The table lists the maximum atomic spin moments of 6 crystals of space group C2/m, calculated with PBEsol in CP2K. All calculations use structures relaxed earlier with PBE. Mean atomic masses follow from the formulas, not from the calculations.

| crystal | mean atomic mass (u) | max. spin moment of an atom (μB) |
|---|---|---|
| Mg2MnB6 | 18.7 | 3.1 |
| Li3Ni2SbO6 | 29.7 | 1.6 |
| Nb3Cr2N5 | 45.3 | 2.7 |
| TaMnSi4 | 58.0 | 1.0 |
| Al3CoNiPt | 65.6 | 0.4 |
| LiAg3Ir2O6 | 67.6 | 0.6 |

Mg2MnB6 has the largest maximum atomic spin moment in the table (3.1 μB), Al3CoNiPt the smallest maximum atomic spin moment (0.4 μB). The maximum atomic spin moment mostly falls as the mean atomic mass rises, being smaller in crystals whose mean atomic mass is higher. Nb3Cr2N5 and Li3Ni2SbO6 run against the tendency. Nb3Cr2N5 has the higher mean atomic mass, 45.3 u against 29.7 u, yet the larger maximum atomic spin moment, 2.7 μB against 1.6 μB.